Computed elastic constant C11, elastic constant C33, bulk modulus and maximum zone-centre phonon frequency without LO shift of crystals of three elements

Here 9 crystals of three elements appear with their elastic constant C11, elastic constant C33, bulk modulus and maximum zone-centre phonon frequency without LO shift, each computed with MACE-MPA-0 using MACE.

```
crystal,structure,C11 (GPa),C33 (GPa),bulk modulus (GPa),"max. phonon at Γ, no LO shift (cm⁻¹)"
ZrSiC2,P6_3mc,202.82,221,147,659
WMoN2,R3,713.03,956,445,619
Mg5HgO6,P4/mmm,272.27,150,119,588
MgZn5O6,R3,188.74,195,129,506
BeHg2Te3,P3m1,60.28,83,40,441
Lu2BiP,R-3m,107.45,110,71,260
TiWSi2,P-6m2,142.81,252,137,231
Pb2SeS,R-3m,74.74,66,46,179
SnPb6Se7,I4/mmm,71.34,99,44,156
```

The table shows a tendency for the maximum zone-centre phonon frequency without LO shift to increase with the elastic constant C11. TiWSi2 breaks the pattern relative to BeHg2Te3. Its elastic constant C11 is higher (142.81 GPa against 60.28 GPa), and still its maximum zone-centre phonon frequency without LO shift is lower (231 cm⁻¹ against 441 cm⁻¹). The maximum zone-centre phonon frequency without LO shift ranges from 156 cm⁻¹ for SnPb6Se7 to 659 cm⁻¹ for ZrSiC2.